# Films that contain lanthanum: work function and density of states near the Fermi level

Below are work function and density of states near the Fermi level of 7 films that contain lanthanum. None of the values is measured. They were computed in the unnamed code with r2SCAN. Before these calculations, each structure was relaxed with PBEsol.

```
crystal           crystal structure   film  work function (eV)  DOS within 0.2 eV of the Fermi level (states/eV per atom)
La3Sc(100)                     Imm2  9.0 Å               2.835                                                      1.557
LaTiGe2(001)                   Cmcm  4.1 Å               3.194                                                      1.094
La2InNi2(100)                P4/mbm  7.5 Å               2.555                                                      0.689
La2Al2GaAs(010)                Imm2  6.5 Å               3.208                                                      0.520
LaYAl6(11-20)                 P-6m2  9.6 Å               3.603                                                      0.517
LaAgSb2(100)                 P4/nmm  6.6 Å               4.162                                                      0.515
La2Co2Se2O3(100)             I4/mmm  4.0 Å               4.577                                                      0.396
```

No crystal here exceeds La3Sc(100) in density of states near the Fermi level, at 1.557 states/eV per atom. None falls below La2Co2Se2O3(100), at 0.396 states/eV per atom. The work function and the density of states near the Fermi level tend to move in opposite directions. Crystals with a larger work function mostly have a lower density of states near the Fermi level. The trend fails for La3Sc(100) and La2InNi2(100). By work function, La3Sc(100) is ahead: 2.835 eV against 2.555 eV. By density of states near the Fermi level, the result is higher for La3Sc(100): 1.557 states/eV per atom against 0.689 states/eV per atom. LaTiGe2(001) and La2Al2GaAs(010) match closely in work function (3.194 eV, 3.208 eV). They part clearly in density of states near the Fermi level (1.094 states/eV per atom, 0.520 states/eV per atom).